Films that contain aluminium: electron affinity and minimum direct gap

The 12 films that contain aluminium in the following table were each treated with PBEsol in Quantum ESPRESSO 7.5, and the table shows the calculated electron affinity and minimum direct gap.

```
crystal              crystal structure                    film  electron affinity (eV)  minimum direct gap (eV)
Ga3AlN4(11-20)                    P3m1                   6.3 Å                     3.9                     2.06
Al4InAs2P3(100)                   Imm2                   8.0 Å                     4.3                     1.45
AlGa4AsP4(11-20)                   R3m                   3.9 Å                     3.8                     1.97
AlGaIn4N6(010)                      Cm                   5.1 Å                     4.6                     0.32
LaAlO3(11-20)                     R-3c                   5.4 Å                     2.2                     3.77
AlGa2As3(11-20)                      –  8 Å, As at the surface                     4.1                     1.38
AlGaIn3As5(11-20)                  R3m                   8.4 Å                     4.0                     1.07
Al2In3As4N(010)                    R3m                   8.1 Å                     4.4                     0.78
Al3B5As2N10(11-20)                   –  7 Å, As at the surface                     3.6                     2.01
AlGa2N3(010)                      Immm                   8.3 Å                     3.7                     1.75
Sc2Al3Ga5N10(11-20)                  –  8 Å, Sc at the surface                     2.4                     2.10
ScAl3In2N6(10-10)                 P31m                   4.9 Å                     4.1                     1.12
```

As the minimum direct gap becomes larger, the electron affinity mostly becomes smaller, with some exceptions. The trend does not hold everywhere. Compare Al4InAs2P3(100) and AlGaIn3As5(11-20), with a minimum direct gap of 1.45 eV and 1.07 eV respectively. Although Al4InAs2P3(100) has the larger minimum direct gap, its electron affinity of 4.3 eV is larger than the 4.0 eV found for AlGaIn3As5(11-20). The same is true of Ga3AlN4(11-20) and AlGa2N3(010). With a minimum direct gap of 2.06 eV, Ga3AlN4(11-20) sits above AlGa2N3(010) at 1.75 eV, yet the electron affinity of Ga3AlN4(11-20) (3.9 eV) is larger than that of AlGa2N3(010) (3.7 eV).